# The change in volume per atom and distance to the site's neighbours of point defects in crystals that contain boron

For 9 point defects in crystals that contain boron I calculated the change in volume per atom and distance to the site's neighbours with PET-MAD-S 1.6, using UPET, and the following table sets out the results.

```
crystal   crystal structure                                                                 defect  change in volume (%)  mean distance to neighbours (Å)
W2B                  I4/mcm                                                                12.5% C                 -0.42                           2.3972
GaB2As3                Imm2                                                                  10% C                 -0.64                           2.0763
GaIn6BN8              P-42m                                                               16.7% Sn                 -0.31                           2.0699
MgSi2B2                Pnnm                                                                12.5% N                 -5.02                           1.5607
TaB2                 P6/mmm  Hf-doped, +0.75% biaxial strain in the (0001) plane, cell of 24 atoms                  0.80                           2.4592
ReB2               P6_3/mmc                                              W-doped, cell of 24 atoms                  0.67                           2.2650
BN                    I-4m2                          25% Si, −2% biaxial strain in the (001) plane                  7.40                           1.6776
B13C2                  R-3m                                             Se-doped, cell of 30 atoms                  3.26                           1.8651
ThTiB4                 Cmmm                                                                6.25% C                 -1.30                           1.8655
```

I can make out no clear relation between change in volume per atom and distance to the site's neighbours in this table. I find the largest change in volume per atom for BN with 25% Si, at 7.40 %, and the smallest for MgSi2B2 with 12.5% N, at -5.02 %.